**Density and mean nearest-neighbour distance for crystals that contain iron, as calculated**

Calculations with PET-OMat-S in UPET give the density and mean nearest-neighbour distance for the 16 crystals that contain iron in the table below. The mean atomic mass is not a result of the calculations. It follows directly from the formula of each crystal.

| crystal | structure | density (g/cm³) | mean nearest-neighbour distance (Å) | mean atomic mass (u) |
|---|---|---|---|---|
| AlFe3O6 | R3 | 4.78 | 1.949 | 29 |
| LaAl2FeO6 | R32 | 5.47 | 1.967 | 34 |
| BaZrFe2O6 | P4/mmm | 6.00 | 2.096 | 44 |
| ZrFePb2O6 | Fm-3m | 8.09 | 2.175 | 66 |
| Al3Ga3Fe2 | P2/m | 5.25 | 2.374 | 50 |
| LiFe3Co3Ge4 | R3m | 7.69 | 2.421 | 58 |
| Fe4Co3Pd | P4/mmm | 8.64 | 2.467 | 63 |
| Ti3FeSi4 | R3 | 4.56 | 2.474 | 39 |
| FeCoNiCu | Pmm2 | 8.74 | 2.477 | 59 |
| FeNi | Cm | 8.46 | 2.490 | 57 |
| FeCoNiPt | Pm | 12.33 | 2.514 | 92 |
| Fe2CoCu3Pt2 | Pmm2 | 12.13 | 2.519 | 94 |
| ZrFe6Ge6 | P6/mmm | 7.96 | 2.524 | 66 |
| Fe2CoSn | F-43m | 9.03 | 2.586 | 72 |
| Fe3Co3Pt2 | P-4m2 | 12.14 | 2.593 | 92 |
| FePd3 | Cmmm | 10.62 | 2.738 | 94 |

Of all the crystals in the table, FeCoNiPt has the highest density, 12.33 g/cm³, and Ti3FeSi4 the lowest, 4.56 g/cm³. Crystals with a higher density mostly have a higher mean atomic mass as well. FeCoNiCu and ZrFePb2O6 go against the tendency. Although the density of FeCoNiCu is higher (8.74 g/cm³ versus 8.09 g/cm³), its mean atomic mass is lower than that of ZrFePb2O6 (59 u versus 66 u). Density is mean atomic mass over volume per atom. In ZrFePb2O6 the atoms are heavier than in FeCoNiCu, but they are also spread out more, 13.5 Å³ versus 11.3 Å³ per atom, and that is what makes ZrFePb2O6 the less dense crystal. Splitting the table in two, we find a mean density of 12.20 g/cm³ for the 3 crystals that contain platinum and of 7.33 g/cm³ for the rest.